The band gaps given here for 9 crystals that contain calcium are results of LDA calculations carried out with FLEUR. Relaxation of the crystal structures had been carried out with PBE in advance. Values of the mean atomic mass derive from the formula rather than from the calculations.

```
crystal	band gap (eV)	mean atomic mass (u)
CaO2 (I4/mmm)	2.6	24
CaHfPN (R3m)	0.0	66
SrCaSn2O6 (P4/mmm)	1.0	46
CaOsO3 (I4/mcm)	0.0	56
CaMnO2 (C2/m)	0.9	32
BaCaTi2O6 (Fm-3m)	1.7	37
Ca6AsPCl6 (P4/mmm)	1.6	40
Ca6SbAsN2 (Fm-3m)	0.5	47
CaGa5 (F-43m)	0.0	65
```

Crystals with a larger band gap tend to have a lower mean atomic mass. An exception is Ca6AsPCl6: its band gap is larger than that of CaMnO2 (1.6 eV against 0.9 eV), yet its mean atomic mass is higher (40 u against 32 u).